Calculations with PBE in Quantum ESPRESSO were carried out for 12 crystals of space group Amm2. The table gives the resulting minimum direct gap and formation energy. The column for mean atomic mass requires no calculation of the kind described above. It is determined by the formula.

```
crystal      mean atomic mass (u)  minimum direct gap (eV)  formation energy (eV/atom)
CaBe3O4                      16.4                    3.846                      −2.466
Be3CdO4                      25.4                    2.286                      −2.055
Li2TaNbO6                    38.4                    3.435                      −2.525
Ga4AsP3                      55.8                    1.094                      −0.403
AlGa3As2P2                   56.0                    1.025                      −0.421
CsLiTa2O6                    59.8                    3.172                      −2.505
Ba2TiPbO6                    62.6                    1.154                      −2.374
SrSn2PbO6                    62.8                    2.156                      −1.771
Sr2HfPbO6                    65.7                    1.136                      −2.468
Al3GaSb2As2                  68.0                    0.396                      −0.278
CsPbCl3                      89.3                    2.386                      −1.582
CsRbAu2Se2                  128.4                    1.849                      −0.769
```

Al3GaSb2As2 shows the highest formation energy, −0.278 eV/atom, whereas Li2TaNbO6 shows the lowest, −2.525 eV/atom. In most cases, a crystal with a higher formation energy has a smaller minimum direct gap. The tendency does not hold for CsPbCl3 and Sr2HfPbO6. Although the formation energy of CsPbCl3 is higher (−1.582 eV/atom, compared with −2.468 eV/atom), its minimum direct gap of 2.386 eV is larger than the 1.136 eV of Sr2HfPbO6. The mean formation energy is −0.367 eV/atom among the 3 crystals that contain arsenic and −2.057 eV/atom among those that do not. A similar formation energy does not imply a similar minimum direct gap: CaBe3O4 (−2.466 eV/atom) and Sr2HfPbO6 (−2.468 eV/atom) have values of the minimum direct gap of 3.846 eV and 1.136 eV.